### Density and volume per atom across a set of crystals of four elements

We calculated the density and volume per atom of 7 crystals of four elements with PBE, running the calculations in CP2K. The table gathers the results. The mean atomic mass in the table is not a result of the calculations. It follows directly from the chemical formula.

```
crystal      structure  mean atomic mass (u)  density (g/cm³)  volume per atom (Å³)
Al2In3Sb4P         R3m                  91.6             4.74                32.136
Ga2InSb2P         Imm2                  88.1             5.05                28.980
AlGaAsN         P222_1                  46.4             4.63                16.645
Zr4PdPt3Si4         Pm                  97.4             9.78                16.540
Sr2ZrHfO6         Amm2                  54.1             6.24                14.388
Sr2ZrTiO6         P4mm                  41.0             4.98                13.685
HfTi2VO8            Cm                  37.8             4.93                12.715
```

Start by finding the ends of the range. Al2In3Sb4P has the largest volume per atom in the table, 32.136 Å³, and HfTi2VO8 has the smallest volume per atom, 12.715 Å³. Sort the rows by volume per atom and the mean atomic mass mostly climbs along with it, so a larger volume per atom usually means a higher mean atomic mass. Ga2InSb2P and Zr4PdPt3Si4 run against this tendency. Ga2InSb2P has the larger volume per atom of the two (28.980 Å³ and 16.540 Å³), while its mean atomic mass is lower (88.1 u and 97.4 u). Compare AlGaAsN and Zr4PdPt3Si4. Their volume per atom is almost identical (16.645 Å³ and 16.540 Å³), while their mean atomic mass differs clearly (46.4 u and 97.4 u). Group the crystals by whether they contain oxygen. The 3 that do have a mean volume per atom of 13.596 Å³, the others one of 23.575 Å³.